r2SCAN calculations in the unnamed plane-wave code supplied the maximum gap near the Fermi level, distance to the site's neighbours and change in volume per atom of the 15 point defects in crystals that contain silicon in the following table.

\begin{tabular}{lrrrrr}
\hline
crystal & crystal structure & defect & max. gap near the Fermi level (eV) & mean distance to neighbours (Å) & change in volume (\%) \\
\hline
In2Si2O7 & C2/m & H-doped, cell of 44 atoms & 3.5 & 1.497 & 1.291 \\
MgSiO3 & C2/c & Ge-doped, cell of 60 atoms & 5.2 & 1.756 & 0.693 \\
SiO2 & Ibam & H-doped, cell of 54 atoms & 3.5 & 1.792 & 2.484 \\
ZrSiO4 & C2 & 25\% Ga & 3.3 & 1.837 & 4.811 \\
HfSiO4 & I4\_1/amd & W-doped, cell of 48 atoms & 3.2 & 1.869 & 2.310 \\
CdSiP2 & I-42d & 6.25\% B & 1.5 & 2.027 & -1.252 \\
Si9Ge & Cm & 5.56\% B & 0.6 & 2.065 & -4.543 \\
Y2Si2O7 & C2/m & 10\% Sc & 5.4 & 2.143 & -1.366 \\
Si5GeN8 & Pm & S-doped, cell of 28 atoms & 2.5 & 2.156 & 4.978 \\
MgCu2SiS4 & Pmn2\_1 & Ga-doped, cell of 32 atoms & 2.2 & 2.269 & 1.131 \\
SiGe & R3m & Ga-doped, +0.5\% biaxial strain in the (0001) plane, cell of 32 atoms & 0.6 & 2.406 & 0.146 \\
Ca3SiO & Imma & 8.33\% S & 0.4 & 2.580 & 2.919 \\
RuSi & P2\_13 & Tc-doped, cell of 32 atoms & 0.2 & 2.695 & 0.175 \\
Sr3SiO & Pnma & S-doped, cell of 40 atoms & 0.8 & 2.808 & 4.123 \\
Cu2HgSiTe4 & I-42m & Sb-doped, cell of 40 atoms & 0.3 & 2.860 & 2.161 \\
\hline
\end{tabular}

Sorting the table by maximum gap near the Fermi level shows the distance to the site's neighbours decreasing for the most part. An exception is Y2Si2O7 with 10% Sc: its maximum gap near the Fermi level is larger than that of ZrSiO4 with 25% Ga (5.4 eV against 3.3 eV), yet its distance to the site's neighbours is larger (2.143 Å against 1.837 Å). The maximum gap near the Fermi level ranges from 0.2 eV for Tc-doped RuSi to 5.4 eV for Y2Si2O7 with 10% Sc.